This table collects calculated volume per atom and density for 12 crystals that contain oxygen, obtained with PET-OMat-S in UPET 0.3.1. The column for mean atomic mass is derived from the formula alone.

| crystal | volume per atom (Å³) | density (g/cm³) | mean atomic mass (u) |
|---|---|---|---|
| HfSnS3O (Cm) | 21.416 | 5.3 | 68 |
| HfPbO3 (R3m) | 14.599 | 9.9 | 87 |
| ZnCdO2 (Pmn2_1) | 14.476 | 6.0 | 52 |
| CoPb2TeO6 (Fm-3m) | 13.287 | 8.7 | 70 |
| TaWO5 (Pmma) | 12.842 | 8.2 | 64 |
| BaHfV2O7 (Imma) | 12.558 | 6.4 | 48 |
| NbAlSn2O6 (P4/mmm) | 12.437 | 6.1 | 45 |
| LiMnPO4 (R-3) | 12.283 | 3.0 | 22 |
| Hf2NbAlO8 (I-4) | 10.767 | 7.8 | 50 |
| Mg2ZnCdO4 (R3m) | 10.764 | 5.6 | 36 |
| HfSiO4 (Cmmm) | 10.343 | 7.2 | 45 |
| Li2FeCoO4 (P2/m) | 8.394 | 4.8 | 24 |

Of all entries, HfSnS3O has the largest volume per atom, 21.416 Å³, and Li2FeCoO4 the smallest, 8.394 Å³. Crystals with a larger volume per atom mostly have a higher mean atomic mass as well, though not without exception. The tendency does not hold for LiMnPO4 and HfSiO4. With 12.283 Å³ against 10.343 Å³, LiMnPO4 leads in volume per atom, while its mean atomic mass of 22 u is lower than the 45 u of HfSiO4. With 14.599 Å³ and 14.476 Å³, the volume per atom of HfPbO3 and ZnCdO2 is almost equal. Their mean atomic mass differs clearly, 87 u for HfPbO3 and 52 u for ZnCdO2.